Calculated band gap and net spin moment per atom for crystals that contain oxygen

We calculated the band gap and net spin moment per atom of 6 crystals that contain oxygen with HSE03, using VASP, and the results are collected in the table. Before these calculations, the structures had been relaxed with a different method, PBE.

| crystal | structure | band gap (eV) | net moment per atom (μB) |
|---|---|---|---|
| NaCrO2 | C2/m | 4.3 | 0.0 |
| TiAl3O6 | R3 | 0.0 | 0.1 |
| Ca2ScRuO6 | R-3 | 1.8 | 0.3 |
| FeSO4 | Cmcm | 3.5 | 0.7 |
| VMn2PO7 | Cm | 1.6 | 0.9 |
| Mn2P2O7 | C2/m | 4.2 | 0.9 |

We see no systematic link between the net spin moment per atom and the band gap among these crystals.